The table below gives calculated shear modulus and longitudinal speed of sound for 11 crystals that contain bromine, obtained with PET-OMAD-S as implemented in UPET. Unlike the other columns, the mean atomic mass comes straight from the composition and involves no calculation of the crystal.

| crystal | shear modulus (GPa) | mean atomic mass (u) | longitudinal speed of sound (km/s) |
|---|---|---|---|
| Ca2BrN (R-3m) | 38.8 | 44 | 5.5 |
| LiBr (rock salt) | 19.1 | 43 | 3.9 |
| Mg4IBr7 (Cm) | 17.7 | 65 | 3.6 |
| Na4Br3F (Pm-3m) | 14.2 | 44 | 3.8 |
| Cs2InAgBr6 (Fm-3m) | 10.2 | 97 | 2.9 |
| CsCaIBr2 (P4/mmm) | 9.9 | 92 | 2.9 |
| Cs2BrCl (Heusler) | 8.8 | 95 | 2.5 |
| K4Br3Cl (Pm-3m) | 8.3 | 54 | 3.2 |
| TlBr (rock salt) | 6.7 | 142 | 2.1 |
| CsRb3Br4 (Pm-3m) | 6.6 | 89 | 2.5 |
| Rb2IBr (P4/mmm) | 5.9 | 94 | 2.4 |

Ca2BrN has the highest shear modulus of all entries, at 38.8 GPa. At the other end is Rb2IBr, with 5.9 GPa. On the whole, longitudinal speed of sound and shear modulus rise together: where the longitudinal speed of sound is higher, the shear modulus tends to be higher as well. One counter-example is K4Br3Cl, whose longitudinal speed of sound of 3.2 km/s is higher than the 2.9 km/s of Cs2InAgBr6. Even so, its shear modulus is lower, at 8.3 GPa compared with 10.2 GPa.